Mean nearest-neighbour distance, density and formation energy of crystals of space group P4mm

Using r2SCAN+rVV10 in VASP, we calculated the mean nearest-neighbour distance, density and formation energy of 11 crystals of space group P4mm, and the results are listed below.

```
crystal     mean nearest-neighbour distance (Å)  density (g/cm³)  formation energy (eV/atom)
CrReO6                                   1.7380              5.3                     -1.5665
BiFeO3                                   1.9835              8.0                     -1.5520
LaFeO3                                   2.0688              6.8                     -2.8353
Ge3Sn5O8                                 2.1391              6.2                     -1.3296
ZnCdPbO3                                 2.1529              7.6                     -1.1075
MgSn5O6                                  2.1541              5.7                     -1.6192
ZnCd2Sn3O6                               2.1635              6.2                     -1.1553
CdSnS2                                   2.6262              5.0                     -0.3877
MgSn5S6                                  2.6451              4.5                     -0.5649
GePbSe2                                  2.7639              6.9                     -0.2287
MgSn5Se6                                 2.7793              5.5                     -0.4335
```

Crystals with a higher formation energy tend to have a larger mean nearest-neighbour distance as well, though there are exceptions. Exceptions exist. Take CrReO6: its formation energy, -1.5665 eV/atom, is higher than that of LaFeO3, -2.8353 eV/atom. Yet its mean nearest-neighbour distance, 1.7380 Å, is smaller than that of LaFeO3, 2.0688 Å.